For 9 crystals that contain oxygen, the table gives the band gap and formation energy as calculated with PBE in CP2K. The mean atomic mass is fixed by the formula and needs no calculation.

| crystal | structure | band gap (eV) | mean atomic mass (u) | formation energy (eV/atom) |
|---|---|---|---|---|
| Rb3PtO2 | P4_2/mnm | 0.0 | 81 | -0.90 |
| HfRuPb2O6 | C2/m | 0.0 | 79 | -1.78 |
| Ti2SnPb3O9 | Cm | 2.1 | 65 | -1.97 |
| In2O3 | Pbca | 0.8 | 56 | -1.47 |
| CaLa2SnO6 | P2_1/c | 3.8 | 53 | -2.74 |
| Ba2SrZr3O9 | Pmm2 | 3.1 | 52 | -3.28 |
| Sc2ZrPbO6 | P4/mmm | 1.0 | 48 | -2.53 |
| HfTiO4 | P4/mmm | 1.3 | 48 | -3.12 |
| MgCd2Cu3O6 | P3m1 | 0.0 | 45 | -0.87 |

A larger band gap largely goes together with a lower formation energy, though not for every pair of crystals. Compared with Sc2ZrPbO6, Ti2SnPb3O9 has a larger band gap (2.1 eV against 1.0 eV) but a higher formation energy (-1.97 eV/atom against -2.53 eV/atom), contrary to the trend.

The results do not reveal which of these crystals can be produced. Several of them remain purely theoretical.